Band gaps of crystals that contain thallium

For 11 crystals that contain thallium we calculated the band gaps with WC, using Quantum ESPRESSO, and collected the results in the table below. All crystal structures were first relaxed with PBEsol, and the calculations were then done on those structures. Unlike the other columns, the mean atomic mass does not come from the calculations but from the formula of each crystal.

\begin{tabular}{lrrr}
\hline
crystal & structure & mean atomic mass (u) & band gap (eV) \\
\hline
Tl2CdGeTe4 & I-42m & 138.03 & 0.000 \\
TlCu2Se2 & I4/mmm & 97.88 & 0.000 \\
TlSbPBr & R3m & 109.25 & 0.000 \\
Sr2TlCdHg4 & R-3m & 161.80 & 0.000 \\
Tl2Ni3S2 & R-3m & 92.71 & 0.000 \\
Tl3AsSe3 & R3m & 132.14 & 0.291 \\
InTlS2 & R-3m & 95.83 & 0.356 \\
RbTlBr4 & P2\_1/c & 101.58 & 0.935 \\
Tl2MoO6 & P-31m & 66.74 & 1.004 \\
Tl3IBr2 & P-6m2 & 149.97 & 1.589 \\
TlPbBrCl2 & Pmma & 112.48 & 1.988 \\
\hline
\end{tabular}

We see no clear connection between the mean atomic mass and the band gap of these crystals. If you separate the 4 crystals that contain bromine from the others, their mean band gap is 1.128 eV, against 0.236 eV for the remainder.